# Work function and surface energy, computed for films with (0001) faces

The table lists work function and surface energy for 8 films with (0001) faces. All values were calculated at the PBEsol level with SIESTA.

| crystal | crystal structure | film | work function (eV) | surface energy (J/m²) |
|---|---|---|---|---|
| TiNiO3(0001) | R-3 | 18.1 Å | 6.729 | 1.7 |
| Au(0001) | P6_3/mmc | 7.2 Å | 5.317 | 1.3 |
| Co3Ru(0001) | P6_3/mmc | 6.0 Å | 4.991 | 2.9 |
| Ni3Sn(0001) | P6_3/mmc | 10.5 Å | 4.653 | 1.9 |
| Fe3Sn(0001) | P6_3/mmc | 8.5 Å | 4.439 | 1.8 |
| ZnAlGa(0001) | R-3m | 13.8 Å | 4.168 | 0.8 |
| Ti(0001) | hcp | 13.7 Å | 3.952 | 2.3 |
| Mg3Sn(0001) | P6_3/mmc | 10.3 Å | 3.369 | 0.6 |

There is no evident relation between work function and surface energy among these crystals. Among the crystals listed, work function is largest for TiNiO3(0001) and smallest for Mg3Sn(0001), with 6.729 eV and 3.369 eV respectively.